Table of formation energy and effective electron mass for crystals that contain cadmium

This table covers 10 crystals that contain cadmium. Listed are formation energy and effective electron mass, calculated at the PBEsol level with GPAW.

```
crystal             formation energy (eV/atom)  electron mass (mₑ)
BeCd2Se3 (P3m1)                        −0.5453                0.10
MgZnCd2Te2S2 (P1)                      −0.6622                0.12
MgZnCd2TeS3 (P1)                       −0.7566                0.15
MgZnCd2S4 (I-4)                        −0.8785                0.17
Cd4SiSnO8 (F-43m)                      −1.4920                0.19
Ga2CdS4 (Ama2)                         −0.6589                0.21
CdGe2SnO7 (C2)                         −1.5995                0.24
Cs2MgCdBr6 (P-6m2)                     −1.6175                0.38
HfTiCd2O6 (R3)                         −2.4028                0.45
Ta2CdO6 (C2/m)                         −2.4786                0.89
```

Crystals with a higher formation energy mostly have a smaller effective electron mass. An exception: Ga2CdS4 has a formation energy of −0.6589 eV/atom against −0.7566 eV/atom for MgZnCd2TeS3, so the higher value, but an effective electron mass of 0.21 mₑ against 0.15 mₑ, which is larger. The largest effective electron mass in the table belongs to Ta2CdO6 at 0.89 mₑ, the smallest to BeCd2Se3 at 0.10 mₑ.

Some of these crystals exist only on paper. Calculations of this kind cannot show whether all of them can be made.